Substitution energy, maximum atomic spin moment and change in volume per atom across rhodium-doped crystals

The table lists substitution energy, maximum atomic spin moment and change in volume per atom for 7 rhodium-doped crystals. All values were calculated with PBEsol in VASP.

| crystal | crystal structure | defect | substitution energy (eV) | max. spin moment of an atom (μB) | change in volume (%) |
|---|---|---|---|---|---|
| Si2N2O | Cmc2_1 | Rh-doped, cell of 30 atoms | 7.75 | 0.5 | 1.8 |
| NiO | R-3m | Rh-doped, cell of 28 atoms | 1.81 | 1.3 | 1.7 |
| ZnO | wurtzite | Rh-doped, cell of 36 atoms | 4.42 | 2.1 | 1.2 |
| Al4CoNi3 | P4/mmm | Rh-doped, cell of 32 atoms | −0.80 | 0.2 | 1.2 |
| Co | Fd-3m | Rh-doped, cell of 24 atoms | −0.27 | 1.8 | 0.9 |
| HfO2 | P4_2/nmc | Rh-doped, cell of 24 atoms | 9.90 | 0.6 | 0.2 |
| ZnS | P6_3mc | Rh-doped, cell of 36 atoms | 2.83 | 1.6 | 0.1 |

The substitution energy ranges from −0.80 eV for Rh-doped Al4CoNi3 to 9.90 eV for Rh-doped HfO2. Knowing the change in volume per atom of a crystal here does not help to guess its substitution energy. Consider the 4 crystals that contain oxygen. On average their substitution energy is 5.97 eV. The remaining crystals average 0.59 eV. The defect energies assume neutral defects. The reference for exchanged atoms is the pure elements.